Table of calculated mean nearest-neighbour distance, work function and maximum atomic spin moment for films that contain copper

The mean nearest-neighbour distance, work function and maximum atomic spin moment reported here for 9 films that contain copper are calculated values. They were obtained with VASP, using PBEsol.

```
crystal	crystal structure	film	mean nearest-neighbour distance (Å)	work function (eV)	max. spin moment of an atom (μB)
Al2CoCu(110)	P4/mmm	6.1 Å	2.45	4.816	0.2
NiCu2(001)	–	11 Å, Ni at the surface	2.48	5.058	0.4
Ni3Cu2Ag(11-20)	–	7 Å, Ag at the surface	2.41	4.428	0.5
CoCuSn2(11-20)	P-3m1	4.0 Å	2.49	4.518	0.5
CoCu(100)	C2/m	16.2 Å	2.40	4.966	1.6
Co3Cu(001)	–	8 Å, Cu at the surface	2.39	5.038	1.7
Co2Cu(11-20)	CdI2 type	6.2 Å	2.35	4.543	1.8
CoNiCu(100)	Imm2	6.2 Å	2.37	4.564	1.9
Co3CuPd2(100)	–	8 Å, Cu at the surface	2.41	4.516	2.0
```

Where the maximum atomic spin moment is larger, the mean nearest-neighbour distance is mostly smaller. One deviation from the trend is found when Co3CuPd2(100) is compared with Co3Cu(001): with a larger maximum atomic spin moment (2.0 μB against 1.7 μB), Co3CuPd2(100) nevertheless has a mean nearest-neighbour distance that is larger (2.41 Å against 2.39 Å). A further exception is found for CoCuSn2(11-20) and Al2CoCu(110): CoCuSn2(11-20) has the larger maximum atomic spin moment of the two (0.5 μB against 0.2 μB), yet its mean nearest-neighbour distance (2.49 Å) is larger than that of Al2CoCu(110) (2.45 Å). Of the crystals listed, CoCuSn2(11-20) has the largest mean nearest-neighbour distance (2.49 Å) and Co2Cu(11-20) the smallest mean nearest-neighbour distance (2.35 Å).